**Calculated maximum atomic spin moment and gap between filled and empty levels of point defects in crystals that contain oxygen**

Listed here are 7 point defects in crystals that contain oxygen together with their maximum atomic spin moment and gap between filled and empty levels, each value having been calculated at the HSEsol level in the unnamed code. Before the calculations, the structures were relaxed with PBE.

| crystal | crystal structure | defect | max. spin moment of an atom (μB) | gap between filled and empty levels (eV) |
|---|---|---|---|---|
| Sr2VGaO6 | Fm-3m | F-doped, cell of 40 atoms | 0.3 | 0.000 |
| In2O3 | Pbca | Zn-doped, cell of 40 atoms | 0.3 | 0.311 |
| Mg2TiO4 | spinel | Mg vacancy, cell of 27 atoms | 0.4 | 0.404 |
| SrMoO4 | I4_1/a | Sr vacancy, cell of 23 atoms | 0.5 | 0.434 |
| HfTiO4 | C2/m | Hf vacancy, cell of 35 atoms | 0.5 | 1.280 |
| MnO | R-3m | O interstitial, +4.5% biaxial strain in the (0001) plane, cell of 33 atoms | 4.2 | 2.342 |
| SrFe2P4O14 | P-1 | Mn-doped, cell of 42 atoms | 4.1 | 3.423 |

A larger maximum atomic spin moment is usually accompanied by a larger gap between filled and empty levels in this table. An exception is the O interstitial in MnO compared with Mn-doped SrFe2P4O14. Its maximum atomic spin moment is larger: 4.2 μB versus 4.1 μB. Its gap between filled and empty levels is smaller: 2.342 eV versus 3.423 eV.